### Crystals that contain yttrium and their band gaps

This table holds the band gaps of 8 crystals that contain yttrium. The numbers come from revPBE calculations run in GPAW. The structures used here come from an earlier relaxation with PBE, which is another method. The mean atomic mass is not a calculated result. It follows from the formula.

<table>
<tr><th>crystal</th><th>mean atomic mass (u)</th><th>band gap (eV)</th></tr>
<tr><td>KYPt2Bi2 (Pmm2)</td><td>156.02</td><td>0.0</td></tr>
<tr><td>YSb (rock salt)</td><td>105.33</td><td>0.0</td></tr>
<tr><td>YNbZnNi (Pm)</td><td>76.47</td><td>0.0</td></tr>
<tr><td>Y3AlIn2N6 (P4mm)</td><td>50.62</td><td>0.5</td></tr>
<tr><td>Y3In2BN6 (P4mm)</td><td>49.27</td><td>0.0</td></tr>
<tr><td>Y3AlGa3InN8 (Pm)</td><td>45.61</td><td>1.1</td></tr>
<tr><td>YScO3 (P6_3/mmc)</td><td>36.37</td><td>3.3</td></tr>
<tr><td>YAl2GaN4 (P3m1)</td><td>33.58</td><td>1.9</td></tr>
</table>

Crystals with a larger band gap tend to have a lower mean atomic mass. Take Y3AlIn2N6 and Y3In2BN6. The band gap of Y3AlIn2N6 is larger (0.5 eV vs. 0.0 eV), but its mean atomic mass is higher (50.62 u vs. 49.27 u). This goes against the trend.